# Calculated volume per atom and density of elemental crystals

This page gathers volume per atom and density for 15 elemental crystals. None of these numbers are measured. They come from RPBE calculations run in the unnamed plane-wave code.

```
crystal  structure  volume per atom (Å³)  density (g/cm³)
Sb             fcc                  28.1            7.200
Ta           Pm-3m                  21.0           14.289
Ga             fcc                  19.7            5.883
K            Pm-3m                  89.9            0.722
Ge          P6/mmm                  19.9            6.070
Lu             fcc                  30.6            9.495
Y              bcc                  34.5            4.285
Si             hcp                  14.6            3.201
Ag         diamond                  32.4            5.526
B           P6/mmm                   6.8            2.640
V             Fddd                  14.0            6.047
Sn          I4/mmm                  28.9            6.823
Mn          P6/mmm                  11.0            8.281
Se             hcp                  23.1            5.682
Ge        I4_1/amd                  19.8            6.085
```

Knowing the density of one of these crystals tells you little about its volume per atom. Density is the mean atomic mass divided by the volume per atom. With the mass in u and the volume in Å³, multiplying by 1.6605 gives the density in g/cm³. The density ranges from 0.722 g/cm³ for K up to 14.289 g/cm³ for Ta.